**Effective hole mass and minimum direct gap for a set of crystals of three elements**

Set out below are the effective hole mass and minimum direct gap of 9 crystals of three elements. Every value was calculated with ABINIT, using PBE. The geometries used here are those obtained from an earlier relaxation with PBEsol.

| crystal | hole mass (mₑ) | minimum direct gap (eV) |
|---|---|---|
| Al2SbAs (P-4m2) | 0.19 | 0.71 |
| GaAlP2 (R3m) | 0.30 | 1.06 |
| Al6AsP5 (P3m1) | 0.39 | 2.25 |
| Sc4InN5 (I4/m) | 0.45 | 1.52 |
| GaAl3N4 (P-43m) | 0.63 | 3.45 |
| Ca3PH3 (Pm-3m) | 1.59 | 2.73 |
| ScGaO3 (R3c) | 2.03 | 4.02 |
| Li5AgCl6 (P-3m1) | 3.51 | 3.55 |
| CsInCl4 (P4_2/nmc) | 5.10 | 3.83 |

No crystal in the table exceeds CsInCl4 in effective hole mass (5.10 mₑ), and none falls below Al2SbAs (0.19 mₑ). In most cases, the crystal with the larger minimum direct gap of a given pair is also the one with the larger effective hole mass. The tendency does not hold for Al6AsP5 and Sc4InN5. Although the minimum direct gap of Al6AsP5 is larger (2.25 eV as against 1.52 eV), its effective hole mass of 0.39 mₑ is smaller than the 0.45 mₑ of Sc4InN5.